Crystals with the rock-salt structure: density, lattice parameter a and maximum zone-centre phonon frequency without LO shift

For this exercise I calculated the density, lattice parameter a and maximum zone-centre phonon frequency without LO shift of 9 crystals with the rock-salt structure with PET-MAD-S 1.6+D3(BJ), running UPET, and collected the results in the table below. I did not calculate the mean atomic mass. It comes directly from the chemical formula.

```
crystal	mean atomic mass (u)	density (g/cm³)	a (Å)	max. phonon at Γ, no LO shift (cm⁻¹)
AgBr	94	6.570	5.7473	86.08
BaTe	132	5.132	6.9991	100.63
CsCl	84	3.350	6.9369	107.68
BaSe	108	4.994	6.6015	113.29
BaO	77	6.055	5.5199	124.68
BaS	85	4.317	6.3877	157.30
ZnO	41	7.062	4.2458	270.40
MgO	20	3.661	4.1818	418.87
AlN	20	4.189	4.0206	465.95
```

Of all entries, AlN has the highest maximum zone-centre phonon frequency without LO shift, at 465.95 cm⁻¹, and AgBr the lowest, at 86.08 cm⁻¹. A higher mean atomic mass tends to come with a lower maximum zone-centre phonon frequency without LO shift here, although the pattern is not strict.

Among the exceptions I count BaTe and AgBr. Here the crystal with the higher mean atomic mass, BaTe (132 u against 94 u), has the higher maximum zone-centre phonon frequency without LO shift (100.63 cm⁻¹ against 86.08 cm⁻¹). I expected a steady trend along BaO 124.68 cm⁻¹, BaS 157.30 cm⁻¹, BaSe 113.29 cm⁻¹, BaTe 100.63 cm⁻¹, a series in which just one element moves down a group, but the maximum zone-centre phonon frequency without LO shift changes direction. I split the table into the 4 crystals that contain barium and the remaining ones. Their mean maximum zone-centre phonon frequencies without LO shift are 123.98 cm⁻¹ and 269.80 cm⁻¹.